# Point defects in crystals that contain oxygen: gap between filled and empty levels, maximum atomic spin moment, distance to the site's neighbours and change in volume per atom

The table below lists the gap between filled and empty levels, maximum atomic spin moment, distance to the site's neighbours and change in volume per atom of 10 point defects in crystals that contain oxygen, calculated with r2SCAN+D3(BJ) in the unnamed plane-wave code.

| crystal | crystal structure | defect | gap between filled and empty levels (eV) | max. spin moment of an atom (μB) | mean distance to neighbours (Å) | change in volume (%) |
|---|---|---|---|---|---|---|
| SrRu2O6 | P-31m | F-doped, cell of 27 atoms | 0.2 | 1.6 | 2.125 | 2.271 |
| Al2O3 | R-3c | Ru-doped, cell of 70 atoms | 0.9 | 0.7 | 2.024 | 1.112 |
| NiO2 | CdI2 type | Cu-doped, cell of 27 atoms | 0.0 | 0.5 | 1.911 | −0.549 |
| SnO2 | rutile | 3.12% As | 0.5 | 0.5 | 2.407 | 3.504 |
| MgGeO3 | R-3 | P-doped, cell of 40 atoms | 1.5 | 0.4 | 2.285 | 4.590 |
| V2O5 | Pmmn | Ru-doped, cell of 28 atoms | 0.6 | 0.4 | 1.883 | 0.201 |
| HgO | Pnma | Au-doped, cell of 32 atoms | 0.5 | 0.4 | 2.036 | −1.252 |
| TiO2 | I4_1/amd | Na-doped, cell of 54 atoms | 1.3 | 0.3 | 2.271 | 3.002 |
| YGaO3 | P6_3cm | Zn-doped, cell of 30 atoms | 0.4 | 0.2 | 2.025 | 0.504 |
| GaInO3 | R3c | 25% Zn | 0.0 | 0.2 | 2.078 | 1.335 |

No clear trend connects the maximum atomic spin moment with the change in volume per atom for these crystals.